### Formation energy, minimum direct gap and lattice parameter a of crystals of space group R3m that contain arsenic

Calculations with LAK in VASP gave the formation energy, minimum direct gap and lattice parameter a of 9 crystals of space group R3m that contain arsenic shown in the table. Mean atomic mass is derived from the formula, not from the calculations.

| crystal | formation energy (eV/atom) | minimum direct gap (eV) | a (Å) | mean atomic mass (u) |
|---|---|---|---|---|
| AlBAsN | -0.63 | 1.4 | 3.270 | 31.7 |
| GaBAs2 | -0.05 | 0.7 | 3.744 | 57.6 |
| CuSiAsS | -0.39 | 0.7 | 3.821 | 49.7 |
| NaAsSe2 | -0.47 | 1.6 | 3.946 | 64.0 |
| Al2AsP | -0.66 | 3.0 | 3.969 | 40.0 |
| Ga2AsP | -0.52 | 1.6 | 3.988 | 61.3 |
| InBSbAs | 0.10 | 0.3 | 4.065 | 80.6 |
| AlIn4As5 | -0.46 | 0.6 | 4.325 | 86.1 |
| AlInSbAs | -0.38 | 0.5 | 4.414 | 84.6 |

The data show a general tendency for lattice parameter a to increase as mean atomic mass increases. GaBAs2 and Al2AsP do not follow this tendency. The mean atomic mass of GaBAs2 is higher (57.6 u vs. 40.0 u), yet its lattice parameter a is smaller than that of Al2AsP (3.744 Å vs. 3.969 Å). Crystals that contain indium (3 entries) have a mean lattice parameter a of 4.268 Å, the others one of 3.790 Å.